Computed band gaps of selected crystals that contain tellurium

The following values of the band gaps refer to 9 crystals that contain tellurium and were obtained from r2SCAN calculations performed with GPAW 26.7.0. All structures used here were previously relaxed with PBE. The mean atomic mass in the table is not a result of the calculations but follows directly from the chemical formula.

| crystal | structure | band gap (eV) | mean atomic mass (u) |
|---|---|---|---|
| TaTeS | F-43m | 0.000 | 113.5 |
| AgInTe2 | R3m | 0.000 | 119.5 |
| TlFe3Te3 | P6_3/m | 0.000 | 107.8 |
| RhTe2 | Pa-3 | 0.000 | 119.4 |
| InCuTe2 | I-42d | 0.284 | 108.4 |
| GaCuTeS | I2_12_12_1 | 0.535 | 73.2 |
| Zn3CdTe4 | P3m1 | 1.295 | 102.4 |
| GaInTeS | Pm | 1.309 | 86.1 |
| MgZnTe2 | P3m1 | 1.819 | 86.2 |

Taken as a whole, the data suggest that a higher mean atomic mass is usually accompanied by a smaller band gap. MgZnTe2 and GaCuTeS illustrate that the relation is not strict: MgZnTe2 has the higher mean atomic mass of the two (86.2 u against 73.2 u), yet the larger band gap (1.819 eV against 0.535 eV).